Using VASP with r2SCAN+rVV10, the band gap, effective electron mass and effective hole mass were calculated for 9 crystals of three elements. The table shows the results. The crystal structures were relaxed beforehand with r2SCAN, a different method from the one used for these values. One column is not a calculated result: the mean atomic mass, which is fixed by the formula.

```
crystal,mean atomic mass (u),band gap (eV),electron mass (mₑ),hole mass (mₑ)
TaVO5 (P2_1/m),44.6,1.850,2.8,2.41
MgNiO2 (R-3m),28.7,2.495,1.4,1.85
TiGe3O8 (C2/m),32.8,2.221,1.4,1.44
TlAsF6 (R-3),49.2,5.339,0.9,3.16
HfSi3O8 (Immm),32.6,4.260,0.8,1.55
HfGeO4 (P2_1/c),52.5,3.281,0.4,1.81
ZnGeO2 (R-3m),42.5,0.643,0.4,0.66
Al5BN6 (P3m1),19.1,4.669,0.4,0.81
ZrSnO3 (P4mm),51.6,1.548,0.3,0.54
```

In most cases, a crystal with a larger effective hole mass also has a larger effective electron mass. Against this tendency, HfGeO4 has a larger effective hole mass than TiGe3O8 (1.81 mₑ against 1.44 mₑ) and still a smaller effective electron mass (0.4 mₑ against 1.4 mₑ). Of all the crystals listed, TaVO5 has the largest effective electron mass (2.8 mₑ) and ZrSnO3 the smallest (0.3 mₑ).